In this section I turn to 9 point defects in crystals that contain oxygen. Their defect formation energy and gap between filled and empty levels, as listed below, come from calculations with PBE that I carried out in GPAW.

```
crystal    crystal structure                                               defect  defect formation energy (eV)  gap between filled and empty levels (eV)
KCaCO3F                P-6m2                    Ca interstitial, cell of 29 atoms                         1.925                                      1.62
GeSnO4                P2_1/c  O vacancy (next to 1 Ge and 2 Sn), cell of 23 atoms                         3.350                                      0.92
La3YO6                  P3m1            O vacancy (site 5 of 6), cell of 29 atoms                         6.514                                      0.56
CrFeO3                   R-3                  Cr-on-Fe antisite, cell of 40 atoms                        −1.537                                      0.11
Hf2SiSnO8              I-4m2           Hf vacancy (4-fold site), cell of 23 atoms                        16.823                                      0.00
Al3InO6                   R3                    In interstitial, cell of 41 atoms                        10.124                                      0.00
MgZn4O5                   Cm           Zn vacancy (site 3 of 4), cell of 29 atoms                         5.453                                      0.00
MgZnO2                Pmn2_1                         Mg vacancy, cell of 31 atoms                         8.116                                      0.00
BaTiO3                  P4mm                         Ti vacancy, cell of 29 atoms                        13.978                                      0.00
```

No crystal in the table exceeds the Hf vacancy in Hf2SiSnO8 in defect formation energy (16.823 eV), and none falls below the Cr-on-Fe antisite in CrFeO3 (−1.537 eV). There is a tendency, though not a strict one, for the gap between filled and empty levels to decrease as the defect formation energy increases. I note an exception in the O vacancy in GeSnO4 and the Cr-on-Fe antisite in CrFeO3. Although the O vacancy in GeSnO4 has a higher defect formation energy (3.350 eV) than the Cr-on-Fe antisite in CrFeO3 (−1.537 eV), its gap between filled and empty levels of 0.92 eV is larger than the 0.11 eV found for the Cr-on-Fe antisite in CrFeO3. The defects are neutral, and their energies are for atoms exchanged with the pure elements.